# Densities of states near the Fermi level across crystals of three elements

Below you'll find densities of states near the Fermi level for 7 crystals of three elements. These are calculated values. I used GPAW 26.7.0 with LDA. The structures were relaxed first, with PBE+D3(BJ). These calculations used them as they were. The mean atomic mass isn't a calculated result. It follows from the formula.

| crystal | DOS within 0.2 eV of the Fermi level (states/eV per atom) | mean atomic mass (u) |
|---|---|---|
| Ga3InTe4 (P3m1) | 0.02 | 104 |
| TaMoSe4 (P-6m2) | 0.45 | 99 |
| NbSnSe4 (P2/m) | 0.49 | 88 |
| Ga2TeSe (Cm) | 0.02 | 87 |
| PtWS4 (P2/m) | 0.47 | 85 |
| TaSbS4 (P3m1) | 0.55 | 72 |
| NbFeS4 (P-6m2) | 0.72 | 46 |

There is a rough inverse trend. A higher density of states near the Fermi level mostly comes with a lower mean atomic mass. The trend breaks for TaMoSe4 and Ga2TeSe. Their densities of states near the Fermi level are 0.45 states/eV per atom and 0.02 states/eV per atom, their mean atomic masses 99 u and 87 u. So TaMoSe4 has the higher density of states near the Fermi level but a higher mean atomic mass.